Crystals that contain indium: elastic constant C11, maximum zone-centre phonon frequency without LO shift, Young's modulus and Poisson's ratio

The table below lists elastic constant C11, maximum zone-centre phonon frequency without LO shift, Young's modulus and Poisson's ratio for 12 crystals that contain indium. All values were calculated with SevenNet-0 in SevenNet 0.13.0.

| crystal | structure | C11 (GPa) | max. phonon at Γ, no LO shift (cm⁻¹) | Young's modulus (GPa) | Poisson's ratio |
|---|---|---|---|---|---|
| CaInAsO | P6_3mc | 77 | 413.91 | 56.91 | 0.28 |
| AlGaIn3P5 | R3m | 103 | 390.76 | 72.89 | 0.31 |
| In2CuPSe2 | I-4m2 | 87 | 285.19 | 55.65 | 0.33 |
| Sc2GaInO6 | R3 | 282 | 612.63 | 176.46 | 0.33 |
| ScGaIn4N6 | P3m1 | 191 | 619.59 | 128.51 | 0.33 |
| MgZnIn4O8 | F-43m | 180 | 560.26 | 129.40 | 0.34 |
| InFeO3 | cubic perovskite | 159 | 596.58 | 104.31 | 0.36 |
| In7Cu4Sb | R3m | 71 | 136.78 | 29.45 | 0.41 |
| ZnInNiAs | P3m1 | 111 | 257.15 | 37.53 | 0.42 |
| In4Pt | Im-3m | 79 | 172.78 | 23.59 | 0.44 |
| LaIn | CsCl type | 47 | 61.91 | 15.50 | 0.44 |
| InBi2 | P6/mmm | 44 | 57.02 | 10.13 | 0.46 |

The highest maximum zone-centre phonon frequency without LO shift belongs to ScGaIn4N6, with 619.59 cm⁻¹. The lowest belongs to InBi2, with 57.02 cm⁻¹. Crystals with a higher Young's modulus mostly have a higher maximum zone-centre phonon frequency without LO shift as well. It is a tendency, not a strict rule. AlGaIn3P5 and CaInAsO go against this. AlGaIn3P5 has the higher Young's modulus, 72.89 GPa against 56.91 GPa. Yet its maximum zone-centre phonon frequency without LO shift is lower, 390.76 cm⁻¹ against 413.91 cm⁻¹.